Computed values of the formation energy, density of states near the Fermi level, density and volume per atom are given for 9 crystals of space group Pnma. We used LDA within VASP.

\begin{tabular}{lrrrr}
\hline
crystal & formation energy (eV/atom) & DOS within 0.2 eV of the Fermi level (states/eV per atom) & density (g/cm³) & volume per atom (Å³) \\
\hline
TiB & -0.89 & 0.5 & 4.79 & 10.18 \\
CoP & -0.78 & 0.5 & 6.86 & 10.89 \\
MnP & -0.76 & 1.0 & 6.54 & 10.91 \\
PtSi & -0.73 & 0.2 & 12.56 & 14.76 \\
CoSi & -0.66 & 0.6 & 6.52 & 11.09 \\
PdSi & -0.63 & 0.3 & 7.79 & 14.34 \\
NiSi & -0.61 & 0.3 & 6.22 & 11.58 \\
PtGe & -0.51 & 0.2 & 13.88 & 16.01 \\
WP & -0.48 & 0.4 & 12.58 & 14.18 \\
\hline
\end{tabular}

Among these crystals, the volume per atom is largest for PtGe (16.01 Å³). It is smallest for TiB (10.18 Å³). A higher density of states near the Fermi level usually goes with a smaller volume per atom in this set. MnP and TiB form an exception. MnP leads in density of states near the Fermi level, with 1.0 states/eV per atom against 0.5 states/eV per atom. Its volume per atom is larger nonetheless, with 10.91 Å³ against 10.18 Å³. Along the series NiSi 11.58 Å³, PdSi 14.34 Å³, PtSi 14.76 Å³, one element moves down its group. The volume per atom rises at each step.